**Formation energy and lattice parameter a in crystals of space group P4mm, computed values**

For 16 crystals of space group P4mm, formation energy and lattice parameter a were computed using vdW-DF-cx in SIESTA 5.4.2, and the results are collected below. Unlike the other columns, the mean atomic mass needs no calculation, only the formula.

\begin{tabular}{lrrr}
\hline
crystal & mean atomic mass (u) & formation energy (eV/atom) & a (Å) \\
\hline
ZrTiPb2O6 & 64.95 & -2.647 & 5.675 \\
WMoO6 & 46.97 & -2.151 & 5.320 \\
MgGeO2 & 32.23 & -1.755 & 3.808 \\
MgSn3O4 & 55.55 & -1.699 & 3.904 \\
ZnSn3O4 & 60.69 & -1.401 & 3.891 \\
GeSnO2 & 55.83 & -1.280 & 3.753 \\
CuSn3O4 & 60.46 & -1.220 & 3.871 \\
CdSnO2 & 65.78 & -1.097 & 4.024 \\
CuSnO2 & 53.56 & -0.899 & 3.886 \\
MgSnS2 & 51.78 & -0.827 & 4.939 \\
PbSnS2 & 97.51 & -0.537 & 5.036 \\
CdSnS2 & 73.81 & -0.413 & 5.012 \\
HgSnS2 & 95.86 & -0.267 & 5.104 \\
In2BiSb & 140.09 & -0.003 & 4.908 \\
Fe4Te3Se & 85.64 & 0.023 & 3.561 \\
Cr4Te3Se & 83.72 & 0.075 & 3.568 \\
\hline
\end{tabular}

The mean atomic mass mostly follows the formation energy: the higher the one, the higher the other, with some exceptions. MgSnS2 and ZrTiPb2O6 go against this: MgSnS2 has the higher formation energy (-0.827 eV/atom against -2.647 eV/atom), yet its mean atomic mass is lower, 51.78 u against 64.95 u.